For 12 point defects in crystals that contain cobalt, we calculated the density of states near the Fermi level and maximum atomic spin moment with PBE, using GPAW, and collect the results here.

| crystal | crystal structure | defect | DOS within 0.4 eV of the Fermi level (states/eV per atom) | max. spin moment of an atom (μB) |
|---|---|---|---|---|
| Al6Co3AgRu2 | P-3m1 | 5.56% Cd | 0.51 | 0.6 |
| Fe3Co | P4/mmm | 25% Pd | 0.70 | 2.7 |
| Co2Rh | P-6m2 | 4.17% Au | 1.12 | 2.0 |
| Al2CoMo | P4/mmm | Fe-doped, cell of 32 atoms | 0.63 | 2.5 |
| MnCo2Ge | Heusler | 25% Ni | 0.53 | 3.1 |
| Co3Rh2Ru | P3m1 | 16.7% Ni | 1.23 | 1.8 |
| Fe2CoPt | Pmm2 | Ag-doped, cell of 24 atoms | 0.71 | 2.8 |
| Zr2FeCo3 | R-3m | 25% Na | 1.07 | 2.2 |
| Al2Co | CdI2 type | H interstitial, cell of 28 atoms | 0.60 | 0.6 |
| TiCrCo4 | F-43m | Co-on-Ti antisite, cell of 24 atoms | 1.50 | 2.4 |
| Co3Ir | P6_3/mmc | Pd-doped, cell of 24 atoms | 1.22 | 1.7 |
| Hf4Co7Ge6 | Im-3m | 25% Nb | 0.61 | 0.2 |

In this set, the density of states near the Fermi level is highest for the Co-on-Ti antisite in TiCrCo4 (1.50 states/eV per atom) and lowest for Al6Co3AgRu2 with 5.56% Cd (0.51 states/eV per atom). Comparing density of states near the Fermi level with maximum atomic spin moment across the table reveals no clear pattern.